For this exercise we took 10 crystals that contain phosphorus and calculated their density, mean nearest-neighbour distance and formation energy with PET-OMat-S, using UPET. The results are in the table.

```
crystal      structure  density (g/cm³)  mean nearest-neighbour distance (Å)  formation energy (eV/atom)
SrLiGaP2         I-4m2             3.75                               2.6326                     -0.7819
Mg3P2             Ia-3             2.04                               2.5484                     -0.6835
Al3Ga2As2P3        R3m             3.51                               2.4066                     -0.4887
Al2InAs2P           Cm             3.98                               2.4560                     -0.4215
Al3In3P2N4          Cm             4.72                               2.0731                     -0.4017
Ni2PCl           P-4m2             4.86                               2.2096                     -0.2831
In4SbAsP2         Pmm2             5.03                               2.6469                     -0.1737
In3Sb2P          I-4m2             5.19                               2.7484                     -0.1153
CuAg3P4Se4          Pm             5.09                               2.3064                     -0.0720
Al2Sb2AsP3        Amm2             3.80                               2.4613                      0.0034
```

Looking down the formation energy column, we found the largest value for Al2Sb2AsP3 (0.0034 eV/atom) and the smallest for SrLiGaP2 (-0.7819 eV/atom). The formation energy and the density tended to move together. Crystals whose formation energy was higher mostly had a density that was higher. Not all crystals followed this. Compared with Ni2PCl, Al2Sb2AsP3 had a higher formation energy, 0.0034 eV/atom against -0.2831 eV/atom, and still a lower density, 3.80 g/cm³ against 4.86 g/cm³. The 3 crystals that contain antimony had a mean formation energy of -0.0952 eV/atom. For the other crystals the mean was -0.4475 eV/atom.